# Results for films that contain molybdenum: density of states near the Fermi level and mean nearest-neighbour distance

This table lists the density of states near the Fermi level and mean nearest-neighbour distance of 9 films that contain molybdenum. All values were calculated with PBEsol in the unnamed code.

```
crystal          crystal structure                     film  DOS within 0.2 eV of the Fermi level (states/eV per atom)  mean nearest-neighbour distance (Å)
MoB2(11-20)                      –  11 Å, Mo at the surface                                                      0.503                                 1.94
MoN(11-20)                 WC type                   12.8 Å                                                      0.568                                 2.13
FeMoSi2(001)                     –   9 Å, Mo at the surface                                                      0.932                                 2.35
V6Mo(11-20)                    R-3                   11.1 Å                                                      1.465                                 2.47
Al3Ru4Mo(100)               I4/mmm                    6.4 Å                                                      0.962                                 2.55
TaWMo(100)                       –   8 Å, Mo at the surface                                                      0.979                                 2.60
NbW2Mo3(100)                  C2/m                    9.5 Å                                                      0.807                                 2.64
NbAlMo(11-20)                 P3m1                    6.8 Å                                                      0.831                                 2.65
Ti3Al2Mo(10-10)              P-3m1                   15.4 Å                                                      0.676                                 2.66
```

In this table, the density of states near the Fermi level and the mean nearest-neighbour distance show no clear relation.